# Crystals of space group P-3m1: calculated basal-plane Drude plasma energy, electron–phonon coupling constant and lattice parameter c

Calculated values of the basal-plane Drude plasma energy, electron–phonon coupling constant and lattice parameter c are presented for 9 crystals of space group P-3m1. The calculations were carried out with the unnamed code at the r2SCAN level.

| crystal | basal-plane Drude plasma energy (eV) | electron–phonon coupling λ | c (Å) |
|---|---|---|---|
| Sc2HfN3 | 5.705 | 0.357 | 7.81 |
| Zr3CN2 | 7.213 | 0.654 | 8.01 |
| Hf3CN2 | 7.633 | 0.654 | 7.90 |
| Sc2ZrN3 | 5.471 | 0.396 | 7.84 |
| Sc2TiN3 | 4.958 | 0.387 | 7.65 |
| Ti3CN2 | 6.571 | 0.609 | 7.39 |
| Ti3Cu2Mo | 3.725 | 0.525 | 5.33 |
| Ti3MoSi2 | 3.069 | 0.580 | 5.24 |
| Ti3MoGe2 | 2.873 | 0.689 | 5.31 |

Of the crystals considered, Ti3MoGe2 has the largest electron–phonon coupling constant, at 0.689, whereas Sc2HfN3 has the smallest, at 0.357. For the crystals listed, knowledge of the basal-plane Drude plasma energy gives little indication of the electron–phonon coupling constant.

The 3 crystals that contain scandium have a mean electron–phonon coupling constant of 0.380, compared with 0.619 for the remainder. For Sc2TiN3 0.387, Sc2ZrN3 0.396, Sc2HfN3 0.357, where one element moves down its group while the rest of the composition is unchanged, the electron–phonon coupling constant rises at some steps and falls at others.